**Calculated formation energy and volume per atom of crystals that contain hafnium**

The table lists the formation energy and volume per atom of 12 crystals that contain hafnium. All values were calculated with r2SCAN+D3(BJ) in the unnamed plane-wave code.

```
crystal        structure  formation energy (eV/atom)  volume per atom (Å³)
Hf4TiTa3Si8         Pmm2                      -0.401                16.338
HfTiSe4             C2/m                      -1.410                23.582
HfV3N4            I4/mmm                      -1.331                 9.383
ZrHf3Te4Se3S          Cm                      -1.304                28.055
ZrHf3Se12             Cm                      -1.196                23.670
HfMo3N4           I4/mmm                      -0.633                10.374
HfO2            I4_1/amd                      -3.785                13.936
HfO2              P2_1/c                      -3.837                11.443
HfTi3N4           I4/mmm                      -1.985                 9.979
ZrHfTe2Se2          P2/m                      -1.280                28.386
HfWS4              P-6m2                      -1.235                19.870
ZrHf3Te3Se3S2         Cm                      -1.419                26.921
```

Among these crystals, the formation energy is highest for Hf4TiTa3Si8 (-0.401 eV/atom). It is lowest for HfO2 (P2_1/c) (-3.837 eV/atom). The formation energy does not follow the volume per atom in any clear way here.